### Crystals of four elements: computed minimum direct gap, volume per atom and formation energy

We calculate the minimum direct gap, volume per atom and formation energy of 10 crystals of four elements with LDA, using VASP, and collect the results in the table below. We compute the mean atomic mass from the formula rather than from the simulations.

| crystal | structure | mean atomic mass (u) | minimum direct gap (eV) | volume per atom (Å³) | formation energy (eV/atom) |
|---|---|---|---|---|---|
| AlTlAsP | Pmm2 | 84.3 | 0.15 | 24.258 | −0.16 |
| TiMn2SnO6 | R3 | 37.2 | 0.46 | 10.631 | −2.16 |
| SrCaPt3O8 | R3m | 64.7 | 0.86 | 13.309 | −1.72 |
| Y2Sc2InN5 | C2/m | 45.3 | 1.16 | 12.441 | −1.73 |
| TaInPb2O6 | P4/mmm | 80.6 | 2.18 | 13.431 | −2.12 |
| NaLaSn2O6 | Pmm2 | 49.5 | 2.43 | 12.925 | −2.46 |
| MgTiBi2O6 | R3 | 58.6 | 2.60 | 12.011 | −2.46 |
| ZrSnPb2O6 | R3m | 72.0 | 2.95 | 13.819 | −2.31 |
| Al2GaInO6 | R3 | 33.5 | 3.30 | 9.472 | −2.75 |
| ZrSiGeO6 | P2 | 32.0 | 4.59 | 17.953 | −2.81 |

The minimum direct gap is largest for ZrSiGeO6, at 4.59 eV, and smallest for AlTlAsP, at 0.15 eV. The formation energy and the minimum direct gap tend to run in opposite directions: where the formation energy is higher, the minimum direct gap is usually smaller. A case that does not fit is the comparison of Y2Sc2InN5 (formation energy −1.73 eV/atom, minimum direct gap 1.16 eV) with TiMn2SnO6 (formation energy −2.16 eV/atom, minimum direct gap 0.46 eV), where the higher formation energy is accompanied by a larger minimum direct gap.